Calculated distance to the site's neighbours and change in volume per atom of point defects in crystals that contain aluminium

I ran PET-MAD-S 1.6 calculations in UPET for 12 point defects in crystals that contain aluminium, and the table below gives the distance to the site's neighbours and change in volume per atom that came out of them.

| crystal | crystal structure | defect | mean distance to neighbours (Å) | change in volume (%) |
|---|---|---|---|---|
| Zr2AlN | P6_3/mmc | 12.5% Ge | 3.09 | -0.470 |
| Ti8Al4CN3 | P-3m1 | 8.33% Ga | 2.92 | -0.118 |
| AlAgTe2 | Pm | 12.5% Cd | 2.89 | 0.693 |
| Al4Sb3As | Amm2 | Pb-doped, cell of 32 atoms | 2.86 | 1.597 |
| TiAl3Cu | P3m1 | Ag-doped, cell of 30 atoms | 2.74 | 1.686 |
| Al5Cu3 | Pmm2 | 20% Ga | 2.72 | 0.296 |
| Al3Ir | P6_3/mmc | 12.5% Co | 2.61 | -1.104 |
| AlGa2As2N | I-4m2 | Pb-doped, cell of 30 atoms | 2.58 | 2.912 |
| Al2SbAs | R3m | Si-doped, cell of 28 atoms | 2.50 | -0.383 |
| Al2AsP | R3m | 25% Ge, −1.2% biaxial strain in the (0001) plane | 2.40 | 0.786 |
| YSc2Al2N5 | R3m | O-doped, cell of 40 atoms | 2.24 | 0.155 |
| AlBP2 | Pm | Si-doped, cell of 24 atoms | 2.23 | 0.683 |

- No crystal in the table has a distance to the site's neighbours above that of Zr2AlN with 12.5% Ge, which is 3.09 Å, or below that of Si-doped AlBP2, which is 2.23 Å.
- Between the distance to the site's neighbours and the change in volume per atom I can see no clear relation in this table.
- Although the distance to the site's neighbours of Al3Ir with 12.5% Co (2.61 Å) is close to that of Pb-doped AlGa2As2N (2.58 Å), the two crystals are quite far apart in change in volume per atom, with -1.104 % against 2.912 %.